For 12 crystals that contain phosphorus, the densities of states near the Fermi level were calculated with PBE in GPAW, and the results are collected in the table. The geometries come from an earlier relaxation with PBEsol. Unlike the other columns, the mean atomic mass is not calculated but taken from the formula of each crystal.

| crystal | mean atomic mass (u) | DOS within 0.2 eV of the Fermi level (states/eV per atom) |
|---|---|---|
| Ti4CdP4S (I4/mmm) | 45.98 | 0.76 |
| SrTiNi2P2 (R3m) | 52.47 | 0.37 |
| MoP2 (Cmc2_1) | 52.63 | 0.17 |
| Sc2GaAs2P (P-6m2) | 56.74 | 0.33 |
| Ni6Ge2P (P-62m) | 58.71 | 0.23 |
| Cu3AsP (P-6m2) | 59.31 | 0.76 |
| Sc2InAs2P (P-6m2) | 64.26 | 0.25 |
| Nb2AsP (P-6m2) | 72.93 | 0.22 |
| Sc2TlAs2P (P-6m2) | 79.19 | 0.32 |
| Ga3BiSbP (P3m1) | 95.15 | 0.09 |
| In2SbP (P3m1) | 95.59 | 0.05 |
| In4Sb3P (P3m1) | 106.94 | 0.05 |

The mean atomic mass and the density of states near the Fermi level broadly move in opposite directions: where the mean atomic mass is higher, the density of states near the Fermi level is mostly lower. The trend does not hold everywhere. Compared with MoP2, Sc2TlAs2P has a higher mean atomic mass (79.19 u against 52.63 u), but its density of states near the Fermi level is higher (0.32 states/eV per atom against 0.17 states/eV per atom). The same holds for Cu3AsP and Sc2GaAs2P: although Cu3AsP has a higher mean atomic mass, 59.31 u compared with 56.74 u, its density of states near the Fermi level (0.76 states/eV per atom) is higher than that of Sc2GaAs2P (0.33 states/eV per atom). Of the crystals listed, 3 contain antimony. Their mean density of states near the Fermi level is 0.06 states/eV per atom, while that of the others is 0.38 states/eV per atom. Ni6Ge2P and Cu3AsP have nearly the same mean atomic mass (58.71 u and 59.31 u) but clearly different values of the density of states near the Fermi level: 0.23 states/eV per atom and 0.76 states/eV per atom. Along Sc2GaAs2P 0.33 states/eV per atom, Sc2InAs2P 0.25 states/eV per atom, Sc2TlAs2P 0.32 states/eV per atom, one element changes down a single group, and the density of states near the Fermi level goes up and down rather than in one direction.